**Calculated density and volume per atom for crystals of two elements**

The table lists the density and volume per atom of 14 crystals of two elements, calculated with PET-OMat-S in UPET. Mean atomic masses are given for reference and follow from the formulae.

| crystal | structure | density (g/cm³) | volume per atom (Å³) | mean atomic mass (u) |
|---|---|---|---|---|
| SiGe7 | P3m1 | 4.76 | 23.41 | 67 |
| CrSe | NiAs type | 5.56 | 19.56 | 65 |
| Au5Pt | C2/m | 18.69 | 17.47 | 197 |
| Au4Mo | C2/m | 16.82 | 17.45 | 177 |
| NbMo3 | Cmmm | 9.66 | 16.36 | 95 |
| AuPd2 | Cmcm | 14.05 | 16.15 | 137 |
| LaCu5 | P6/mmm | 7.96 | 15.88 | 76 |
| Al2Pt | CdI2 type | 8.74 | 15.77 | 83 |
| Al2Cu | P-3m1 | 4.44 | 14.65 | 39 |
| GaIr3 | P6_3/mmc | 18.34 | 14.63 | 162 |
| Si2C | Imm2 | 2.88 | 13.09 | 23 |
| MgO2 | I4_1/amd | 2.41 | 12.95 | 19 |
| CoCu | Amm2 | 8.96 | 11.35 | 61 |
| FeCo | WC type | 9.54 | 9.99 | 57 |

Au5Pt has the highest density (18.69 g/cm³), while MgO2 has the lowest density (2.41 g/cm³). Where the mean atomic mass is higher, the density is mostly higher too. SiGe7 and FeCo run against this: SiGe7 has the higher mean atomic mass (67 u against 57 u), yet its density is lower, 4.76 g/cm³ against 9.54 g/cm³. Density equals mean atomic mass over volume per atom. SiGe7 has the heavier atoms, but at 23.41 Å³ per atom, against 9.99 Å³ for FeCo, they are spread out enough to make it the less dense. Similarly, LaCu5 has a higher mean atomic mass than CoCu, at 76 u compared with 61 u, while its density is lower, at 7.96 g/cm³ compared with 8.96 g/cm³. LaCu5 ends up less dense than CoCu even with its heavier atoms. The reason is the room they take up, 15.88 Å³ per atom against 11.35 Å³, since density is mean atomic mass over volume per atom. The mean density is 16.52 g/cm³ over the 3 crystals that contain gold and 7.57 g/cm³ over the remainder.